## Computed maximum zone-centre phonon frequency without LO shift and volume per atom of crystals that contain yttrium

This data set lists the maximum zone-centre phonon frequency without LO shift and volume per atom of 19 crystals that contain yttrium, all calculated with PET-OMat-S in UPET.

```
crystal	structure	max. phonon at Γ, no LO shift (cm⁻¹)	volume per atom (Å³)
Y2AlGa3N6	P3m1	641	11.2
YSc4Al2N7	Cm	760	11.4
YSn3	Fm-3m	102	28.0
YSc4InN6	P4mm	627	12.4
YCd3	Fm-3m	147	23.3
YSc2GaN4	Imm2	638	12.1
Y3Sc2BN6	P3m1	646	12.1
YSc2B3N6	C2	1651	13.3
YHfCo11	Imm2	323	12.7
YFe2	cubic Laves	228	15.8
YScSi	I4/mmm	265	22.8
YAl2N3	P3m1	753	13.0
LaYSc8Ga2N12	C2/m	715	12.3
Y2NiSiO6	P4/mmm	892	10.4
La3YSc4O12	Im-3m	790	13.4
LiYTe2	R3m	261	37.6
Y2AlGaPd8	Cmmm	339	17.8
YBi2O4F	P4/mmm	541	15.9
YAlN2	I4_1/amd	630	12.0
```

Of all crystals in the table, YSc2B3N6 has the highest maximum zone-centre phonon frequency without LO shift (1651 cm⁻¹) and YSn3 the lowest (102 cm⁻¹). Crystals with a higher maximum zone-centre phonon frequency without LO shift mostly have a smaller volume per atom, though not in every case.

YSc2B3N6 and Y2AlGa3N6 go against this tendency. The maximum zone-centre phonon frequency without LO shift of YSc2B3N6 (1651 cm⁻¹) is higher than that of Y2AlGa3N6 (641 cm⁻¹), yet its volume per atom (13.3 Å³) is larger than the volume per atom of Y2AlGa3N6 (11.2 Å³). YScSi and LiYTe2 have nearly the same maximum zone-centre phonon frequency without LO shift (265 cm⁻¹ and 261 cm⁻¹), but clearly different values of the volume per atom: 22.8 Å³ and 37.6 Å³. If the table is split into the 9 crystals that contain nitrogen and the rest, the mean maximum zone-centre phonon frequency without LO shift is 785 cm⁻¹ for the first group and 389 cm⁻¹ for the second. Calculations of this kind do not show whether all of these crystals can be made, and some of them exist only on paper.